# Crystals of space group R3m and their mean nearest-neighbour distance, density and maximum zone-centre phonon frequency without LO shift

We report the mean nearest-neighbour distance, density and maximum zone-centre phonon frequency without LO shift of 16 crystals of space group R3m. The values were obtained from MACE-MPA-0 calculations in MACE. The mean atomic mass in the table is not a result of the calculations. It follows directly from the chemical formula.

```
crystal      mean nearest-neighbour distance (Å)  mean atomic mass (u)  density (g/cm³)  max. phonon at Γ, no LO shift (cm⁻¹)
Al5P3N2                                    2.119                 25.58            2.586                                 704.1
Al8SbP7                                    2.389                 34.65            2.665                                 452.6
ZrSi6C7                                    1.917                 24.56            3.594                                 852.9
ScInS2                                     2.741                 55.97            4.063                                 315.5
HfSi7C8                                    1.913                 29.45            4.350                                 855.7
Ga4SbAsP2                                  2.435                 67.19            4.729                                 352.6
Zn4Te2SeS                                  2.508                 78.47            5.024                                 280.0
Na2Nb2Te3O3                                2.498                 66.26            5.106                                 390.0
AlGa7Sb6N2                                 2.414                 79.60            5.270                                 528.6
Al2CoCu                                    2.512                 44.11            5.500                                 315.8
CsNbO3                                     2.100                 54.76            5.692                                 646.4
V2MnCoP2                                   2.319                 46.28            5.807                                 341.9
GeSnC3                                     1.928                 45.47            5.961                                 747.0
Y2Ni3SbCl                                  2.559                 73.01            6.455                                 231.2
ZrRuPb2O6                                  2.142                 70.27            8.402                                 737.7
HfWCN                                      2.200                 97.09           14.584                                 554.5
```

Of all crystals listed, HfSi7C8 has the highest maximum zone-centre phonon frequency without LO shift (855.7 cm⁻¹), while Y2Ni3SbCl has the lowest maximum zone-centre phonon frequency without LO shift (231.2 cm⁻¹). Crystals with a larger mean nearest-neighbour distance tend to have a lower maximum zone-centre phonon frequency without LO shift. The tendency does not hold for Na2Nb2Te3O3 and V2MnCoP2. Although Na2Nb2Te3O3 has a larger mean nearest-neighbour distance, 2.498 Å compared with 2.319 Å, its maximum zone-centre phonon frequency without LO shift of 390.0 cm⁻¹ is higher than the 341.9 cm⁻¹ of V2MnCoP2. A mean maximum zone-centre phonon frequency without LO shift of 752.5 cm⁻¹ is found for the 4 crystals that contain carbon, while the other crystals average 441.4 cm⁻¹.

Calculations of this kind do not show whether all of these crystals can be made. Some of them exist only on paper.